Calculated mean nearest-neighbour distance, formation energy and band gap of crystals of space group Cm

Using VASP 6.6.1 at the r2SCAN level, we calculated the mean nearest-neighbour distance, formation energy and band gap of 18 crystals of space group Cm. The results are tabulated below. The calculations do not produce the mean atomic mass, which is determined by the formula of each crystal. Some of the crystals considered here exist only on paper, and the calculations do not show which of them can be made.

| crystal | mean nearest-neighbour distance (Å) | formation energy (eV/atom) | band gap (eV) | mean atomic mass (u) |
|---|---|---|---|---|
| Al3GaIn2Sb6 | 2.69 | −0.24 | 0.80 | 92.6 |
| GaInSbAs | 2.57 | −0.27 | 0.00 | 95.3 |
| Mg2Ge2Te3Se3 | 2.63 | −0.43 | 0.00 | 81.4 |
| W3Si4Ge2 | 2.60 | −0.14 | 0.00 | 89.9 |
| Zn2PbTe2Se | 2.64 | −0.49 | 0.70 | 112.0 |
| Ir3Te2Se4 | 2.52 | −0.39 | 0.00 | 127.5 |
| Ge2Sb2Te5 | 2.82 | −0.04 | 0.00 | 114.1 |
| Sn5C3 | 2.27 | 0.91 | 0.00 | 78.7 |
| NbW2Si5Ge | 2.62 | −0.29 | 0.00 | 74.8 |
| Ga4AsN3 | 2.03 | −0.31 | 0.00 | 49.5 |
| BaMgCl2F2 | 2.26 | −3.26 | 5.70 | 45.1 |
| Ga3In2As5 | 2.49 | −0.41 | 0.42 | 81.3 |
| Cd7Te5SeS | 2.72 | −0.61 | 0.93 | 109.7 |
| Ga4P3N | 2.09 | −0.26 | 0.00 | 48.2 |
| Si3Sn6C | 2.44 | 0.41 | 0.00 | 80.9 |
| Sc2Al3InCu3O12 | 1.92 | −2.46 | 0.00 | 31.8 |
| GaIn5Sb6 | 2.78 | −0.23 | 0.00 | 114.5 |
| Pb4IBr7 | 3.05 | −1.14 | 2.89 | 126.3 |

The mean atomic mass and the mean nearest-neighbour distance broadly move together: crystals with a higher mean atomic mass mostly show a larger mean nearest-neighbour distance. For Ir3Te2Se4 and Al3GaIn2Sb6 the pattern is reversed: Ir3Te2Se4 has the higher mean atomic mass (127.5 u vs 92.6 u) but the smaller mean nearest-neighbour distance (2.52 Å vs 2.69 Å). Ir3Te2Se4 and Pb4IBr7 have almost the same mean atomic mass (127.5 u and 126.3 u) but clearly different values of mean nearest-neighbour distance (2.52 Å and 3.05 Å).